### Change in volume per atom and distance to the site's neighbours for a set of point defects in crystals that contain arsenic

We report the change in volume per atom and distance to the site's neighbours of 12 point defects in crystals that contain arsenic, calculated at the PBE level with VASP.

| crystal | crystal structure | defect | change in volume (%) | mean distance to neighbours (Å) |
|---|---|---|---|---|
| PdAs2 | Pa-3 | Sb-doped, cell of 24 atoms | 1.7 | 2.6206 |
| GaInAsP | Cm | 16.7% Si | 0.4 | 2.5121 |
| Ta2Nb2AsP3 | C2 | 16.7% Si | 0.7 | 2.6072 |
| Cu4SbAs | P4mm | Ge-doped, +2.25% biaxial strain in the (001) plane, cell of 24 atoms | 0.0 | 2.6970 |
| BaCd2As2 | P-3m1 | 25% Al | -1.5 | 2.7098 |
| Al2In2Sb2AsP | Pmm2 | 25% Sn | 4.1 | 2.7900 |
| Ga8Sb3As2P3 | Pm | Sn-doped, cell of 32 atoms | -0.4 | 2.6391 |
| Al6SbAs4P | P3m1 | S-doped, cell of 48 atoms | -0.5 | 2.4954 |
| Ga8As7P | Pm | 12.5% Sn | 5.2 | 2.6554 |
| PtAs2 | Pa-3 | 6.25% S | 0.1 | 2.4946 |
| Ag3AsO4 | P-43n | Sn-doped, cell of 32 atoms | 0.3 | 1.9939 |
| AlGaInAs3 | P3m1 | Mg-doped, cell of 24 atoms | -1.1 | 2.5766 |

In this table, the change in volume per atom and the distance to the site's neighbours show no clear relation. Among these crystals, Ga8As7P with 12.5% Sn has the largest change in volume per atom (5.2 %) and BaCd2As2 with 25% Al the smallest (-1.5 %).